Using GPAW 26.7.0 and PBE, we obtained the defect formation energy, maximum shift of a host atom and outward shift of the neighbours of 12 point defects in crystals that contain antimony, listed in the table that follows.

| crystal | crystal structure | defect | defect formation energy (eV) | max. shift of a host atom (Å) | mean outward shift of neighbours (Å) |
|---|---|---|---|---|---|
| Ga3InSb2As2 | Amm2 | Sb-on-As antisite, cell of 32 atoms | 0.3 | 0.135 | 0.1 |
| Ga2SbAs | P3m1 | Sb-on-As antisite, cell of 36 atoms | 0.3 | 0.149 | 0.1 |
| BiSbTe3 | – | Te-on-Sb antisite, sheet, cell of 20 atoms | 0.9 | 0.402 | 0.1 |
| BiSbTe2Se | – | Bi-on-Se antisite, sheet, cell of 20 atoms | 1.8 | 0.194 | 0.1 |
| Ga4Sb3As | Amm2 | As vacancy, cell of 31 atoms | 2.8 | 0.636 | 0.0 |
| SnSb2Te4 | – | Sb-on-Sn antisite, sheet, cell of 28 atoms | 0.9 | 0.045 | 0.0 |
| GeBiSbTe4 | – | Te vacancy (next to 3 Bi and 3 Ge), sheet, cell of 27 atoms | 1.9 | 0.322 | -0.1 |
| SnBiSbTe4 | – | Te vacancy (next to 3 Sb and 3 Sn), sheet, cell of 27 atoms | 1.8 | 0.281 | -0.1 |
| GaInSbAs | R3m | Ga-on-In antisite, cell of 28 atoms | 0.0 | 0.127 | -0.1 |
| Ga3SbAs2 | P3m1 | As-on-Sb antisite (site 2 of 2), cell of 36 atoms | -0.5 | 0.133 | -0.1 |
| GaInSb2 | R3m | Ga-on-Sb antisite (next to 1 Ga and 3 In), cell of 28 atoms | 1.2 | 0.199 | -0.2 |
| Li3Sb | Fm-3m | Li vacancy (next to 4 Li and 4 Sb), cell of 31 atoms | 1.0 | 0.795 | -0.4 |

Crystals with a larger maximum shift of a host atom tend to have a higher defect formation energy as well, though not necessarily without exceptions. One exception is given by the Te-on-Sb antisite in BiSbTe3 and the Bi-on-Se antisite in BiSbTe2Se: the maximum shift of a host atom is larger for the Te-on-Sb antisite in BiSbTe3 (0.402 Å) than for the Bi-on-Se antisite in BiSbTe2Se (0.194 Å), while the defect formation energy is lower for the Te-on-Sb antisite in BiSbTe3 (0.9 eV) than for the Bi-on-Se antisite in BiSbTe2Se (1.8 eV). The defects considered here are neutral. Their energies are given for atoms exchanged with the pure elements.